Calculated work function, maximum atomic spin moment and surface energy of films with (0001) faces

Here are the work function, maximum atomic spin moment and surface energy of 6 films with (0001) faces, as obtained from r2SCAN calculations with the unnamed plane-wave code.

| crystal | crystal structure | film | work function (eV) | max. spin moment of an atom (μB) | surface energy (J/m²) |
|---|---|---|---|---|---|
| ZrFe6Ge4(0001) | R-3m | 19.7 Å | 5.141 | 2.95 | 1.517 |
| Co(0001) | hcp | 9.9 Å | 4.986 | 1.97 | 2.277 |
| MgCuO3(0001) | R-3 | 18.2 Å | 7.725 | 0.84 | 0.841 |
| Ni(0001) | R-3m | 12.0 Å | 4.872 | 0.84 | 2.008 |
| Sr3MnN3(0001) | P6_3/m | 5.2 Å | 2.564 | 0.55 | 0.689 |
| InNi3(0001) | P6_3/mmc | 10.4 Å | 4.709 | 0.53 | 1.615 |

There is a tendency for the work function to be larger where the maximum atomic spin moment is larger. An exception to this is Co(0001) compared with MgCuO3(0001). Its maximum atomic spin moment is larger (1.97 μB against 0.84 μB), and still its work function (4.986 eV) is smaller than that of MgCuO3(0001) (7.725 eV).